So what's in the table: 7 point defects in crystals that contain antimony, with density of states near the Fermi level and maximum atomic spin moment for each, worked out using PBEsol in SIESTA 5.4.2.

```
crystal	crystal structure	defect	DOS within 0.4 eV of the Fermi level (states/eV per atom)	max. spin moment of an atom (μB)
SrCu2Sb2	Cmme	Mn-doped, cell of 30 atoms	0.25	3.54
Mn2NiPdSb2	R3m	12.5% V, +2% biaxial strain in the (0001) plane	0.35	3.85
Na2Mn2SbAs	P4mm	25% Cu	0.53	3.88
NaFe4Sb12	Im-3	25% Ni	0.60	0.36
MnCrSb2	Pnnm	25% V	0.62	3.01
MnAuSb	half-Heusler	25% Co	0.78	4.39
Co3Ni3Sb2	P4mm	8.33% Cu	0.90	0.69
```

The highest density of states near the Fermi level in the table belongs to Co3Ni3Sb2 with 8.33% Cu, at 0.90 states/eV per atom, and the lowest to Mn-doped SrCu2Sb2, at 0.25 states/eV per atom. Between density of states near the Fermi level and maximum atomic spin moment there's no clear relation in this table.